Calculated formation energy and effective electron mass of crystals of space group C2

Using VASP with r2SCAN, the formation energy and effective electron mass were computed for 14 crystals of space group C2. The table below summarises the results.

<table>
<tr><th>crystal</th><th>formation energy (eV/atom)</th><th>electron mass (mₑ)</th></tr>
<tr><td>Li7Mn4IrO12</td><td>-2.09</td><td>2.40</td></tr>
<tr><td>Y3Ta2Al3O14</td><td>-3.39</td><td>1.83</td></tr>
<tr><td>SiGeS2O2</td><td>-1.43</td><td>0.75</td></tr>
<tr><td>Si3SnO8</td><td>-2.64</td><td>0.72</td></tr>
<tr><td>SiS2</td><td>-0.59</td><td>0.64</td></tr>
<tr><td>Si2GeSnO8</td><td>-2.32</td><td>0.59</td></tr>
<tr><td>Ga3AsP2O12</td><td>-2.12</td><td>0.58</td></tr>
<tr><td>TiSn3Se2S6</td><td>-0.67</td><td>0.47</td></tr>
<tr><td>Al2Ag2SO3</td><td>-1.85</td><td>0.30</td></tr>
<tr><td>Si3Sn3N8</td><td>-0.46</td><td>0.27</td></tr>
<tr><td>Mg4Hg2Te4SeS</td><td>-0.83</td><td>0.16</td></tr>
<tr><td>Cd6TeS5</td><td>-0.74</td><td>0.14</td></tr>
<tr><td>NaIn2CuTe2Se2</td><td>-0.63</td><td>0.11</td></tr>
<tr><td>In2Cu2TeS3</td><td>-0.55</td><td>0.07</td></tr>
</table>

On the whole, where the effective electron mass was larger, the formation energy was lower. One exception was SiS2, whose effective electron mass of 0.64 mₑ was larger than the 0.30 mₑ of Al2Ag2SO3, while its formation energy, -0.59 eV/atom, was higher than that of Al2Ag2SO3, -1.85 eV/atom. No crystal in the table exceeded Si3Sn3N8 in formation energy (-0.46 eV/atom), and none fell below Y3Ta2Al3O14 (-3.39 eV/atom).